## Calculated effective electron mass and minimum direct gap of crystals that contain carbon

The effective electron mass and minimum direct gap of 8 crystals that contain carbon were calculated with PBE in SIESTA 5.4.2 and are tabulated below. All structures are those obtained by prior relaxation with r2SCAN. Mean atomic mass is fixed by the formula and needs no calculation.

| crystal | electron mass (mₑ) | mean atomic mass (u) | minimum direct gap (eV) |
|---|---|---|---|
| K2PtC2 (P-3m1) | 0.3 | 59.46 | 1.1 |
| Si5SnC6 (C2) | 0.3 | 27.60 | 1.5 |
| Tl2CO3 (P6_3/mcm) | 0.4 | 78.13 | 1.0 |
| ZrSiC2 (P6_3mc) | 0.5 | 35.83 | 0.9 |
| Rb2CO3 (P6_3/mcm) | 0.5 | 38.49 | 3.9 |
| Cs2CO3 (P6_3/mcm) | 0.6 | 54.30 | 3.6 |
| CsLuC2O6 (C2/c) | 1.0 | 42.79 | 4.5 |
| Na2ScPCO7 (P2_1/m) | 4.2 | 20.49 | 4.4 |

Crystals with a larger effective electron mass generally have a larger minimum direct gap. ZrSiC2 departs from this: its effective electron mass is larger than that of Si5SnC6 (0.5 mₑ against 0.3 mₑ), yet its minimum direct gap is smaller (0.9 eV against 1.5 eV).